The table we put together listed the effective hole mass and mean nearest-neighbour distance of 6 crystals of space group P3m1 that contain sulfur, all calculated with PBEsol+U in VASP 6.6.1.

```
crystal     hole mass (mₑ)  mean nearest-neighbour distance (Å)
Zn5HgS6              0.584                                 2.30
Zn5PbS6              0.598                                 2.33
Mg3Zn3SeS5           0.450                                 2.35
BeCd3Se2S2           0.364                                 2.42
MgCd3Se2S2           0.351                                 2.55
Pb2SeS               0.239                                 2.91
```

Crystals whose mean nearest-neighbour distance was larger usually had an effective hole mass that was smaller, with some exceptions. An exception we marked was Zn5PbS6. Its mean nearest-neighbour distance of 2.33 Å was larger than the 2.30 Å of Zn5HgS6, but its effective hole mass of 0.598 mₑ came out larger than the 0.584 mₑ of Zn5HgS6.

Zn5PbS6 and Mg3Zn3SeS5 had nearly the same mean nearest-neighbour distance, 2.33 Å and 2.35 Å, but clearly different effective hole masses, 0.598 mₑ and 0.450 mₑ. For mean nearest-neighbour distance, the range ran from 2.30 Å for Zn5HgS6 up to 2.91 Å for Pb2SeS.